Films that contain gallium: band gap, electron affinity and mean nearest-neighbour distance

The table lists the band gap, electron affinity and mean nearest-neighbour distance of 13 films that contain gallium. The values were calculated with r2SCAN in VASP.

| crystal | crystal structure | film | band gap (eV) | electron affinity (eV) | mean nearest-neighbour distance (Å) |
|---|---|---|---|---|---|
| GaCuTe2(110) | I-42d | 8.5 Å | 1.119 | 3.793 | 2.55 |
| GaIn4As5(11-20) | R3m | 4.2 Å | 1.861 | 3.514 | 2.53 |
| Ga2In2SbAs3(010) | Cm | 10.6 Å | 0.880 | 4.099 | 2.53 |
| Al2GaSb2As(100) | Imm2 | 4.3 Å | 1.809 | 3.637 | 2.48 |
| GaIn2Sb2As(11-20) | P3m1 | 4.4 Å | 1.436 | 3.688 | 2.61 |
| Ga2InAs2P(100) | Imm2 | 8.1 Å | 1.456 | 3.893 | 2.41 |
| Al2GaAs2P(010) | Imm2 | 17.8 Å | 1.343 | 4.184 | 2.39 |
| GaInAsN(11-20) | R3m | 7.2 Å | 0.348 | 4.465 | 2.15 |
| Ga2O3(0001) | R-3c | 6.7 Å | 3.686 | 3.577 | 1.87 |
| Ga2InAs3(010) | Imm2 | 12.5 Å | 1.036 | 4.108 | 2.47 |
| GaIn3Sb2As2(010) | Cm | 11.0 Å | 0.769 | 4.132 | 2.60 |
| GaP(0001) | R-3m | 6.4 Å | 2.145 | 2.854 | 2.24 |
| GaIn2AsP2(010) | Imm2 | 6.1 Å | 0.784 | 4.302 | 2.46 |

- Ga2O3(0001) has the largest band gap in the table (3.686 eV). The smallest belongs to GaInAsN(11-20) (0.348 eV).
- Crystals with a larger band gap mostly have a smaller electron affinity.
- Al2GaAs2P(010) goes against this tendency when set beside Ga2In2SbAs3(010). Its band gap is larger (1.343 eV against 0.880 eV). Its electron affinity is larger (4.184 eV against 4.099 eV).
- Averaged over the 10 crystals that contain arsenic, the band gap is 1.172 eV. Averaged over the others, it is 2.317 eV.